## Computed density of states near the Fermi level and distance to the site's neighbours for point defects in crystals that contain indium

For 6 point defects in crystals that contain indium, the following table gives the density of states near the Fermi level and distance to the site's neighbours as calculated with PBEsol in VASP 6.6.1.

```
crystal   crystal structure                      defect  DOS within 0.4 eV of the Fermi level (states/eV per atom)  mean distance to neighbours (Å)
In3As2N                P3m1   C-doped, cell of 24 atoms                                                      0.154                             2.28
InB2As2P               P3m1  Si-doped, cell of 24 atoms                                                      0.198                             2.38
RbIn6Ag4              P-6m2                    12.5% Hg                                                      0.338                             2.99
GaInTe2                R-3m  Sn-doped, cell of 28 atoms                                                      0.427                             3.06
InCu2Ag3              P-6m2  Pd-doped, cell of 24 atoms                                                      0.280                             2.87
GaInBi2               P-4m2                    12.5% Zn                                                      0.394                             3.37
```

If you sort the crystals by distance to the site's neighbours, the density of states near the Fermi level generally climbs along with it, if not at every single step. GaInBi2 with 12.5% Zn goes against this: its distance to the site's neighbours is larger than that of Sn-doped GaInTe2 (3.37 Å against 3.06 Å), yet its density of states near the Fermi level is lower (0.394 states/eV per atom against 0.427 states/eV per atom). Looking down the distance to the site's neighbours column, the largest value belongs to GaInBi2 with 12.5% Zn (3.37 Å) and the smallest to C-doped In3As2N (2.28 Å).